# Calculated ionisation energy, minimum direct gap and electron affinity of sheets that contain sulfur

The table lists ionisation energy, minimum direct gap and electron affinity for 7 sheets that contain sulfur. All values were calculated with HSE06@PBE in GPAW 26.7.0. Before these calculations, all crystal structures had been relaxed with r2SCAN+rVV10.

| crystal | form | ionisation energy (eV) | minimum direct gap (eV) | electron affinity (eV) |
|---|---|---|---|---|
| Sn2SeS | single layer | 4.84 | 2.036 | 3.06 |
| GeSnSeS | single layer | 5.00 | 1.820 | 3.61 |
| WS2 | 2 layers | 5.54 | 2.311 | 3.54 |
| Ge2Sb2S5 | 2 layers | 5.54 | 0.811 | 4.73 |
| MgSnP2S6 | single layer | 6.07 | 3.143 | 3.48 |
| GeSnS3 | single layer | 6.09 | 2.691 | 3.40 |
| SnPS3 | 2 layers | 6.10 | 2.535 | 3.86 |

The ionisation energy ranges from 4.84 eV for Sn2SeS to 6.10 eV for SnPS3. A higher ionisation energy goes with a larger minimum direct gap in most cases here. An exception is Ge2Sb2S5. It has a higher ionisation energy than Sn2SeS (5.54 eV and 4.84 eV), yet a smaller minimum direct gap (0.811 eV and 2.036 eV).